**Crystals of space group P-4m2, calculated density and lattice parameter a**

The table lists density and lattice parameter a for 11 crystals of space group P-4m2, calculated with revTPSS in VASP.

| crystal | density (g/cm³) | a (Å) |
|---|---|---|
| GeSn2Pb4C | 7.6 | 4.3579 |
| LaTaO4 | 8.5 | 3.6247 |
| Si3Sn | 3.6 | 4.0325 |
| Ti2PdPtSiGe | 8.2 | 4.1516 |
| Al2AsP | 3.1 | 3.9470 |
| InAuP2 | 7.1 | 4.5143 |
| Ga2AsP | 4.7 | 3.9319 |
| ZrHfO4 | 8.3 | 3.5901 |
| In2AsP | 5.1 | 4.2530 |
| Al2SbAs | 4.0 | 4.1951 |
| LaNbO4 | 6.5 | 3.6303 |

No clear link between lattice parameter a and density appears here. Averaged over the 4 crystals that contain arsenic, the density is 4.2 g/cm³. Over the remaining crystals it is 7.1 g/cm³.